Calculated values of transverse speed of sound, shear modulus, longitudinal speed of sound and density are given for 10 crystals of space group P2/m that contain tungsten. All calculations were carried out in UPET at the PET-OMAD-S level.

```
crystal,transverse speed of sound (km/s),shear modulus (GPa),longitudinal speed of sound (km/s),density (g/cm³)
VW3Si8,4.31,162,7.0,8.7
WMo3N4,4.27,203,7.5,11.1
NbW3Si8,4.17,154,6.8,8.8
TaW3Si8,4.01,156,6.5,9.7
NbWMo2,2.67,87,5.4,12.2
TaWMo2,2.48,89,5.0,14.5
TaW6Mo,2.43,106,4.8,18.1
NbW3,2.42,98,4.8,16.6
TaW3,2.28,98,4.6,18.9
TiTa2W3,1.82,54,4.2,16.4
```

The longitudinal speeds of sound roughly follow the transverse speeds of sound, with the higher longitudinal speeds of sound found mostly among the crystals of higher transverse speed of sound. This does not hold for VW3Si8 compared with WMo3N4. With a higher transverse speed of sound, 4.31 km/s versus 4.27 km/s, VW3Si8 nonetheless has a lower longitudinal speed of sound, 7.0 km/s versus 7.5 km/s.